## Table of band gap and ionisation energy for films that contain indium

I used CP2K with PBE+D4 to calculate the band gap and ionisation energy for 9 films that contain indium. The table gives the values I obtained. All structures were taken from an earlier relaxation with PBE.

```
crystal,crystal structure,film,band gap (eV),ionisation energy (eV)
InAs(110),zinc blende,10.9 Å,0.59,4.9
InN(110),zinc blende,8.9 Å,0.43,5.2
LuInO3(100),C2/m,17.5 Å,1.91,6.2
In2SbAs(100),Pmn2_1,6.8 Å,0.45,4.7
Ga2InAsP2(100),Imm2,4.0 Å,1.80,5.5
In2AsP(11-20),R3m,6.4 Å,0.64,5.0
InCuSe2(110),I-42d,4.2 Å,1.19,5.2
Al2InAs2P(100),Imm2,6.1 Å,0.46,5.4
CuInS2(110),I-42d,3.9 Å,1.35,5.4
```

At the top of the range for ionisation energy is LuInO3(100) with 6.2 eV, and at the bottom is In2SbAs(100) with 4.7 eV. There is a rough trend in the table. The crystals with a larger band gap usually also have a higher ionisation energy. I noticed at least one case that does not fit. With 0.59 eV, the band gap of InAs(110) is larger than the 0.43 eV of InN(110), but the ionisation energy of InAs(110) is lower, at 4.9 eV against 5.2 eV. If I only take the 5 crystals that contain arsenic, the mean ionisation energy is 5.1 eV. The other crystals give a mean of 5.5 eV.